# Computed volume per atom, minimum optical phonon frequency and maximum zone-centre phonon frequency without LO shift of crystals of space group Pm-3m

The values of volume per atom, minimum optical phonon frequency and maximum zone-centre phonon frequency without LO shift in the table come from revPBE calculations in SIESTA on 8 crystals of space group Pm-3m.

| crystal | volume per atom (Å³) | min. optical phonon at Γ (cm⁻¹) | max. phonon at Γ, no LO shift (cm⁻¹) |
|---|---|---|---|
| Ca3PbO | 23.8 | 67.24 | 263 |
| Ca3SnO | 23.4 | 81.16 | 275 |
| Ca3SiO | 21.6 | 52.04 | 330 |
| Sc3AlC | 18.7 | 188.49 | 445 |
| Mg4N | 17.9 | 214.25 | 406 |
| Ta3AlC | 15.9 | 127.92 | 691 |
| Ti3AlC | 14.8 | 218.20 | 674 |
| Mn3AlC | 11.3 | 210.22 | 713 |

The table places Ca3PbO at the top in volume per atom, with 23.8 Å³, and Mn3AlC at the bottom, with 11.3 Å³. Where the maximum zone-centre phonon frequency without LO shift is higher, the volume per atom is usually smaller. One exception involves Sc3AlC and Mg4N. The maximum zone-centre phonon frequency without LO shift of Sc3AlC is higher (445 cm⁻¹ against 406 cm⁻¹), but its volume per atom is larger (18.7 Å³ against 17.9 Å³). Splitting the table, we find a mean volume per atom of 22.9 Å³ for the 3 crystals that contain calcium and of 15.7 Å³ for all others.